This page collects the change in volume per atom and distance to the site's neighbours of 9 point defects in crystals that contain titanium, as calculated with MACE-MPA-0 in MACE 0.3.16.

```json
[
  {"crystal": "TiTa3C3", "crystal structure": "R3m", "defect": "8.33% P", "change in volume (%)": 2.493, "mean distance to neighbours (Å)": 2.33},
  {"crystal": "TiTa3Mo4", "crystal structure": "Cmm2", "defect": "12.5% Hf", "change in volume (%)": 2.243, "mean distance to neighbours (Å)": 3.03},
  {"crystal": "TiAl4Cu", "crystal structure": "I-4m2", "defect": "Ag-doped, cell of 24 atoms", "change in volume (%)": 1.821, "mean distance to neighbours (Å)": 2.81},
  {"crystal": "HfTiN2", "crystal structure": "P4/mmm", "defect": "25% C", "change in volume (%)": 1.027, "mean distance to neighbours (Å)": 2.21},
  {"crystal": "HfTiCo2Sb2", "crystal structure": "R3m", "defect": "14.3% Sc", "change in volume (%)": 0.810, "mean distance to neighbours (Å)": 2.67},
  {"crystal": "PbTiO3", "crystal structure": "I4/m", "defect": "Ge-doped, cell of 40 atoms", "change in volume (%)": 0.600, "mean distance to neighbours (Å)": 2.38},
  {"crystal": "Ti5Nb2C3N4", "crystal structure": "R3m", "defect": "8.33% O", "change in volume (%)": 0.450, "mean distance to neighbours (Å)": 2.25},
  {"crystal": "TiNbRu2", "crystal structure": "P4/mmm", "defect": "12.5% Ag, +1% biaxial strain in the (001) plane", "change in volume (%)": 0.247, "mean distance to neighbours (Å)": 2.83},
  {"crystal": "Ti4Al11Ni", "crystal structure": "P4mm", "defect": "4.55% Si", "change in volume (%)": -0.703, "mean distance to neighbours (Å)": 2.77}
]
```

Knowing the change in volume per atom of a crystal in this table tells one little about its distance to the site's neighbours.